Results for crystals of space group R-3m that contain nitrogen: band gaps

Here we summarize LDA calculations in SIESTA of the band gaps for 11 crystals of space group R-3m that contain nitrogen. Before these calculations, all structures had been relaxed with PBEsol. The mean atomic mass is included for reference and follows from the formula, not from any calculation.

| crystal | mean atomic mass (u) | band gap (eV) |
|---|---|---|
| GaAl3N4 | 26 | 2.90 |
| ZnSiN2 | 30 | 2.33 |
| Si5GeN8 | 23 | 2.26 |
| Hf2SiGe3N8 | 51 | 2.02 |
| Hf5SiN8 | 74 | 0.88 |
| YSc2Al2N5 | 30 | 0.29 |
| Hf2CN | 96 | 0.00 |
| Ti2CN | 30 | 0.00 |
| Zr2Hf2C3N | 74 | 0.00 |
| Zr2AlN | 56 | 0.00 |
| InAuN2 | 85 | 0.00 |

- The 4 crystals that contain silicon have a mean band gap of 1.87 eV, and the others one of 0.46 eV.
- Crystals with a larger band gap mostly have a lower mean atomic mass, though the trend is not strict.
- Compare Hf5SiN8 and Ti2CN. The band gap is larger for Hf5SiN8 (0.88 eV against 0.00 eV), but the mean atomic mass of Hf5SiN8 is higher (74 u against 30 u), contrary to the trend.